The maximum zone-centre phonon frequency without LO shift and transverse speed of sound of crystals that contain antimony

In this example, the unnamed code and PBEsol were used to calculate the maximum zone-centre phonon frequency without LO shift and transverse speed of sound for 16 crystals that contain antimony, and the results are collected in the table below. The mean atomic mass in the table is not a calculated result. It follows directly from the chemical formula.

| crystal | structure | max. phonon at Γ, no LO shift (cm⁻¹) | transverse speed of sound (km/s) | mean atomic mass (u) |
|---|---|---|---|---|
| SrLi2CdSb2 | Pmc2_1 | 339.66 | 1.641 | 76.24 |
| Al3Sb5As4P4 | P1 | 435.20 | 1.789 | 69.58 |
| InSb | zinc blende | 172.49 | 1.917 | 118.29 |
| In6Sb5P | Pmm2 | 292.77 | 1.963 | 110.72 |
| In3SbAsP | P3m1 | 295.06 | 2.126 | 95.35 |
| La2SbTe3 | P4/nmm | 159.29 | 2.145 | 130.40 |
| Ni3Sn2Sb | P6/mmm | 250.24 | 2.507 | 89.21 |
| Al4GaSb5 | I-4 | 310.35 | 2.558 | 78.65 |
| AlGa3Sb2As2 | Cm | 350.20 | 2.628 | 78.69 |
| AlGaSbAs | P3m1 | 356.34 | 2.629 | 73.35 |
| Al2GaSb2As | Cm | 339.31 | 2.675 | 73.69 |
| TiCrSb2 | P-3m1 | 251.84 | 2.719 | 85.85 |
| Ga5SbAs4 | Imm2 | 260.33 | 2.724 | 77.01 |
| Ga5SbAs3P | R3m | 343.51 | 2.744 | 72.61 |
| TaAl2SbO8 | Cm | 945.20 | 3.706 | 40.39 |
| Al6SbP5 | P3m1 | 462.03 | 3.793 | 36.54 |

Looking down the column, TaAl2SbO8 has the highest maximum zone-centre phonon frequency without LO shift in the table (945.20 cm⁻¹), while La2SbTe3 has the lowest (159.29 cm⁻¹). One trend stands out: when the maximum zone-centre phonon frequency without LO shift is higher, the mean atomic mass is in most cases lower. Looking closely, AlGa3Sb2As2 and Al2GaSb2As do not fit the pattern. The maximum zone-centre phonon frequency without LO shift is 350.20 cm⁻¹ for AlGa3Sb2As2 and 339.31 cm⁻¹ for Al2GaSb2As, while the mean atomic mass is 78.69 u for AlGa3Sb2As2 and 73.69 u for Al2GaSb2As, so the mean atomic mass of AlGa3Sb2As2 is higher. Here is another way to group the data. Taking only the 7 crystals that contain aluminium, the mean maximum zone-centre phonon frequency without LO shift is 456.95 cm⁻¹. All the others give 262.80 cm⁻¹.